### Calculated values of mean nearest-neighbour distance and effective hole mass across crystals that contain tungsten

The table below lists the calculated mean nearest-neighbour distance and effective hole mass of 12 crystals that contain tungsten. All values were obtained with optB88-vdW in CP2K.

| crystal | structure | mean nearest-neighbour distance (Å) | hole mass (mₑ) |
|---|---|---|---|
| WSe2 | P6_3/mmc | 2.56 | 0.898 |
| WMoS4 | Pmma | 2.42 | 0.749 |
| WMoSe4 | Pmma | 2.56 | 0.979 |
| WMo3Se8 | Pmm2 | 2.56 | 0.968 |
| W3MoS8 | Imm2 | 2.42 | 0.713 |
| WS2 | P6_3/mmc | 2.42 | 0.691 |
| W3MoSe2S6 | P3m1 | 2.45 | 0.812 |
| WMo3Te8 | Imm2 | 2.77 | 1.359 |
| WO2 | P6_3/mmc | 2.05 | 0.459 |
| WMo3S8 | Imm2 | 2.43 | 0.770 |
| W2Mo2Te5S3 | Pm | 2.56 | 1.883 |
| WMoSeS3 | P3m1 | 2.45 | 0.790 |

Of all the entries, W2Mo2Te5S3 reaches the largest effective hole mass, 1.883 mₑ, whereas WO2 shows the smallest, 0.459 mₑ. Crystals with a larger mean nearest-neighbour distance tend to have a larger effective hole mass as well.

Compare WMo3Te8 with W2Mo2Te5S3. The mean nearest-neighbour distance is larger for WMo3Te8 (2.77 Å against 2.56 Å), but the effective hole mass of WMo3Te8 is smaller (1.359 mₑ against 1.883 mₑ). In the series WO2 0.459 mₑ, WS2 0.691 mₑ, WSe2 0.898 mₑ, where one element is replaced by the next one down its group, the effective hole mass rises at each step. The 9 crystals that contain molybdenum have a mean effective hole mass of 1.003 mₑ, while the others average 0.683 mₑ.